Electron affinity, band gap and ionisation energy of films that contain antimony

This section reports calculated electron affinity, band gap and ionisation energy for 8 films that contain antimony. All values come from PBE calculations carried out in VASP. Structural relaxation was carried out separately, with PBEsol, before the present calculations were run.

```
crystal           crystal structure                    film  electron affinity (eV)  band gap (eV)  ionisation energy (eV)
Al2B3SbN6(11-20)                  –  8 Å, Sb at the surface                    2.56          2.561                     5.1
Al3Sb2P(100)                 Cmc2_1                  12.5 Å                    3.91          1.204                     5.1
GaInSb2(11-20)                 P3m1                   8.9 Å                    3.81          0.930                     4.7
Sb2PClO(100)                 P4/nmm                   3.9 Å                    4.14          0.772                     4.9
AlSb(110)               zinc blende                   8.7 Å                    4.16          0.691                     4.9
InSb(001)                      Pa-3                   7.9 Å                    3.91          0.504                     4.4
VGe2Sb(11-20)                   R3m                   3.6 Å                    4.40          0.299                     4.7
IrSbTe(100)                  Pca2_1                  12.8 Å                    4.59          0.175                     4.8
```

Taken as a whole, the table suggests that a smaller band gap usually accompanies a larger electron affinity. One departure from the trend involves Sb2PClO(100) and InSb(001). The electron affinity is 4.14 eV for Sb2PClO(100) and 3.91 eV for InSb(001), whereas the band gap is 0.772 eV and 0.504 eV respectively, so the band gap of Sb2PClO(100) is larger despite its larger electron affinity. In terms of band gap, Al2B3SbN6(11-20) (2.561 eV) and IrSbTe(100) (0.175 eV) mark the two ends of the range. Averaged over the 3 crystals that contain aluminium, the band gap is 1.485 eV. For the remaining crystals the average is 0.536 eV.